This section looks at 9 point defects in crystals that contain gallium. For each of them, the maximum gap near the Fermi level, distance to the site's neighbours and change in volume per atom were calculated with PBEsol, using VASP.

```
crystal      crystal structure                                             defect  max. gap near the Fermi level (eV)  mean distance to neighbours (Å)  change in volume (%)
Ga3InO6                     R3                         Sc-doped, cell of 40 atoms                               2.393                             2.12                 -0.54
GaAl3N4                     Cm  16.7% Pb, +2.4% biaxial strain in the (001) plane                               1.435                             2.21                  4.46
AlGa3P4                  P-4m2                         As-doped, cell of 32 atoms                               1.389                             2.42                  0.76
Ga3InP4                    R3m                         Te-doped, cell of 32 atoms                               0.782                             2.74                  2.84
Al3GaAs2P2                  Pm                                             25% Si                               0.633                             2.42                  0.14
Ga2AsP                      Cm                                             25% Si                               0.632                             2.38                 -0.60
RbGaSbH                   P3m1                         Te-doped, cell of 36 atoms                               0.583                             2.77                  1.20
GaAs               zinc blende                         Si-doped, cell of 32 atoms                               0.362                             2.41                  0.37
Al3GaIn2Sb6                 Cm                                           8.33% Te                               0.276                             2.85                  1.50
```

Looking at the maximum gap near the Fermi level, the two ends of the range are Sc-doped Ga3InO6 with 2.393 eV and Al3GaIn2Sb6 with 8.33% Te with 0.276 eV. In most cases, a crystal with a larger maximum gap near the Fermi level has a smaller distance to the site's neighbours. Te-doped Ga3InP4 departs from this tendency: its maximum gap near the Fermi level is larger than that of Si-doped GaAs (0.782 eV against 0.362 eV), yet its distance to the site's neighbours is larger (2.74 Å against 2.41 Å). The 3 crystals that contain arsenic have a mean maximum gap near the Fermi level of 0.542 eV, while the others have a mean maximum gap near the Fermi level of 1.143 eV.